For 10 crystals that contain nitrogen, we calculated mean nearest-neighbour distances with PBEsol, using the unnamed code. The results are given in the following table. The mean atomic mass listed in the table is not a calculated result. It follows directly from the chemical formula.

```
crystal   structure  mean atomic mass (u)  mean nearest-neighbour distance (Å)
Ru4N          Pm-3m                 83.66                               2.1346
Y2InN3       P4/mmm                 55.78                               2.3719
ScIn3N4         R3m                 55.68                               2.1293
TiMo3CN3       P3m1                 48.72                               2.1322
InAlN2       P4/mmm                 42.45                               2.2044
TaV6N7          R-3                 41.76                               1.9453
MgMoN2     P6_3/mmc                 37.07                               2.1173
Al4SbN3          Cm                 33.96                               1.9725
CuCNO            Cm                 26.39                               1.3706
ScAlN2       Pna2_1                 24.99                               1.9306
```

The mean atomic mass and the mean nearest-neighbour distance tend to rise together: a higher mean atomic mass usually comes with a larger mean nearest-neighbour distance. An exception is found in ScIn3N4 and InAlN2. The mean atomic mass is 55.68 u for ScIn3N4 and 42.45 u for InAlN2, so ScIn3N4 has the higher mean atomic mass, while its mean nearest-neighbour distance, 2.1293 Å, is smaller than that of InAlN2, 2.2044 Å. Of all entries, CuCNO shows the smallest mean nearest-neighbour distance, 1.3706 Å, and Y2InN3 the largest, 2.3719 Å.